## Point defects in crystals that contain titanium: distance to the site's neighbours and change in volume per atom

The table below lists the distance to the site's neighbours and change in volume per atom of 12 point defects in crystals that contain titanium, all calculated with PET-OMAD-S in UPET.

| crystal | crystal structure | defect | mean distance to neighbours (Å) | change in volume (%) |
|---|---|---|---|---|
| Ti2CN | Pmmn | 12.5% Pb | 2.29 | 7.910 |
| TiMo3N4 | P-6m2 | 6.25% S | 2.29 | 3.140 |
| TiNbSi4 | Amm2 | 25% Ge | 2.62 | 2.947 |
| Ti3TaSi4 | Pmmm | 16.7% Zr | 2.84 | 2.640 |
| TiSi | Pnma | 6.25% Mg | 2.66 | 1.025 |
| TiMo7 | Cmmm | 7.14% Nb | 2.73 | 0.825 |
| BaTiO3 | R3m | 7.14% Si | 1.99 | 0.429 |
| Ti2Si3Ge | P2/c | 8.33% Nb | 2.85 | 0.351 |
| Ti3AlC2 | P6_3/mmc | 5.56% Nb | 2.11 | 0.326 |
| Ti5Ga3 | P6_3/mcm | 8.33% Zn | 2.75 | -0.276 |
| Ti3SiC2 | P6_3/mmc | 8.33% N | 2.11 | -0.494 |
| HfTiN2 | P4/mmm | 25% W | 2.17 | -1.975 |

Of all entries, Ti2Si3Ge with 8.33% Nb has the largest distance to the site's neighbours at 2.85 Å, and BaTiO3 with 7.14% Si has the smallest distance to the site's neighbours at 1.99 Å. For these crystals, change in volume per atom and distance to the site's neighbours do not follow each other in any clear way. Splitting the table, the 3 entries that contain carbon come out at a mean distance to the site's neighbours of 2.17 Å, compared with 2.54 Å for the remainder.